**Crystals that contain oxygen: minimum direct gaps**

This table gives minimum direct gaps for 10 crystals that contain oxygen. None of these values are measured. They come from revPBE calculations carried out in ABINIT 10.8.3. All structures used here were first relaxed with PBE. Unlike the other columns, the mean atomic mass follows from the chemical formula and needs no calculation.

```
crystal            structure  minimum direct gap (eV)  mean atomic mass (u)
MgCO3                   R-3c                      5.7                 16.86
Mg3Zn2O5                R-3m                      2.4                 28.37
HfTiSi2O8              I-4m2                      2.7                 34.21
Na2TaNbO6             P4/mmm                      2.1                 41.58
SrTi2PbO6              Fm-3m                      2.0                 48.65
HfGeSn2O8                 Cm                      2.3                 51.38
BaSrHfTiO6             F-43m                      2.5                 54.73
BaCaHf2O6             P4/mmm                      4.0                 63.04
PbZrO3                  Amm2                      3.0                 69.28
HfPbO3      cubic perovskite                      2.6                 86.74
```

We see no clear trend connecting the mean atomic mass to the minimum direct gap here. Of all the crystals listed, MgCO3 has the largest minimum direct gap, at 5.7 eV. The smallest value belongs to SrTi2PbO6, at 2.0 eV.